**Table of calculated elastic constant C11 and maximum zone-centre phonon frequency without LO shift for crystals that contain sulfur**

For 13 crystals that contain sulfur, the elastic constant C11 and maximum zone-centre phonon frequency without LO shift were calculated with Stillinger-Weber using LAMMPS 22 Jul 2025. The results are collected in the following table. The mean atomic mass is obtained from the composition and does not depend on the calculations.

| crystal | structure | C11 (GPa) | mean atomic mass (u) | max. phonon at Γ, no LO shift (cm⁻¹) |
|---|---|---|---|---|
| Hg3Te2S | P3m1 | 72 | 148 | 320.19 |
| Cd4Te2SeS | P-42m | 75 | 102 | 339.50 |
| Hg4TeSeS2 | P3m1 | 76 | 134 | 334.77 |
| Cd6TeSe3S2 | P3m1 | 94 | 92 | 356.03 |
| Zn2Cd5Se6S | R3m | 109 | 86 | 364.85 |
| Zn2HgS3 | I-4m2 | 118 | 71 | 453.38 |
| ZnHg2S3 | P3m1 | 123 | 94 | 445.69 |
| Zn2SeS | R3m | 124 | 60 | 445.64 |
| Zn7Se3S4 | R3m | 124 | 59 | 461.84 |
| Zn2Cd3SeS4 | R3m | 127 | 68 | 442.94 |
| ZnHgS2 | P3m1 | 130 | 83 | 449.43 |
| Zn5Hg2TeS6 | R3m | 159 | 75 | 447.63 |
| Zn7HgTe2S6 | P3m1 | 175 | 69 | 446.17 |

- Across the table, the mean atomic mass tends to decrease as the elastic constant C11 increases, though not in every case.
- Not every pair follows the trend, however. Zn5Hg2TeS6 has a higher elastic constant C11 than Zn2SeS, with 159 GPa compared with 124 GPa, but its mean atomic mass of 75 u is higher than the 60 u of Zn2SeS.
- Averaged over the 9 crystals that contain zinc, the elastic constant C11 is 132 GPa. For the others, the average is 79 GPa.